# The maximum shift of a host atom and density of states near the Fermi level of nitrogen interstitials, as calculated

The following table holds calculated values of the maximum shift of a host atom and density of states near the Fermi level for 8 nitrogen interstitials. The calculations were done with PBEsol in Quantum ESPRESSO 7.5.

```
crystal,crystal structure,defect,max. shift of a host atom (Å),DOS within 0.4 eV of the Fermi level (states/eV per atom)
Mg,fcc,"N interstitial, cell of 28 atoms",0.1,0.46
Au,fcc,"N interstitial, cell of 28 atoms",0.1,0.32
Zr3Hg,Pm-3n,"N interstitial, cell of 33 atoms",0.1,0.81
VMoN2,P-6m2,"N interstitial, cell of 33 atoms",0.6,0.47
NbN,WC type,"N interstitial, cell of 37 atoms",0.7,0.18
HfN,rock salt,"N interstitial, cell of 33 atoms",0.3,0.28
Cu,hcp,"N interstitial, cell of 37 atoms",0.1,0.29
V2H,I4_1/amd,"N interstitial, cell of 25 atoms",2.4,0.54
```

No clear tendency is found when the density of states near the Fermi level is compared with the maximum shift of a host atom in this set. The highest density of states near the Fermi level in the table is found for the N interstitial in Zr3Hg (0.81 states/eV per atom), and the lowest for the N interstitial in NbN (0.18 states/eV per atom). A mean density of states near the Fermi level of 0.31 states/eV per atom is found for the 3 crystals that contain nitrogen, compared with 0.48 states/eV per atom for the rest.